Lattice parameter a and density of crystals of the Cu3Au type

For each of 12 crystals of the Cu3Au type, the lattice parameter a and density were calculated with PET-MAD-S 1.6, using UPET, and are entered in the table.

```
crystal  a (Å)  density (g/cm³)
FeIr3     3.76            19.72
InPd3     4.00            11.27
Cu3Rh     3.65            10.02
Ag3Sb     4.26             9.59
SrBi3     5.05             9.23
LuGa3     4.15             8.89
Nb3Ga     4.09             8.47
MgAg3     4.13             8.20
YSn3      4.70             7.12
ThY3      5.06             6.37
ScZr3     4.56             5.58
Mg3In     4.46             3.51
```

Range of lattice parameter a: from 3.65 Å for Cu3Rh up to 5.06 Å for ThY3. Most crystals with a larger lattice parameter a have a lower density, but the trend is not strict. The trend fails for Ag3Sb and Nb3Ga. Although the lattice parameter a of Ag3Sb is larger (4.26 Å, against 4.09 Å), its density is higher, at 9.59 g/cm³ against 8.47 g/cm³.